Calculated phonon-limited resistivity at 300 K, Drude plasma energy and product of resistivity and mean free path of crystals that contain gallium

Below are calculated values of phonon-limited resistivity at 300 K, Drude plasma energy and product of resistivity and mean free path for 6 crystals that contain gallium. The calculations used PBEsol in the unnamed code.

| crystal | resistivity from phonons at 300 K (μΩ cm) | Drude plasma energy (eV) | resistivity × mean free path (×10⁻¹⁶ Ω m²) |
|---|---|---|---|
| TiGa2Ag (P-6m2) | 29.59 | 3.923 | 15.592 |
| Y3GaO (Pm-3m) | 24.47 | 4.060 | 15.285 |
| GaCo (CsCl type) | 7.48 | 4.241 | 13.811 |
| GaAg (WC type) | 9.66 | 7.689 | 10.432 |
| AlGaNi2 (P4/mmm) | 7.67 | 7.183 | 7.255 |
| AlGaRu2 (Heusler) | 8.85 | 7.137 | 5.981 |

The product of resistivity and mean free path tends to fall as the Drude plasma energy rises. Some crystals do not follow this. GaAg and AlGaRu2 do not fit the tendency. The Drude plasma energy is 7.689 eV for GaAg and 7.137 eV for AlGaRu2. The product of resistivity and mean free path is 10.432 ×10⁻¹⁶ Ω m² for GaAg and 5.981 ×10⁻¹⁶ Ω m² for AlGaRu2, so the product of resistivity and mean free path of GaAg is larger.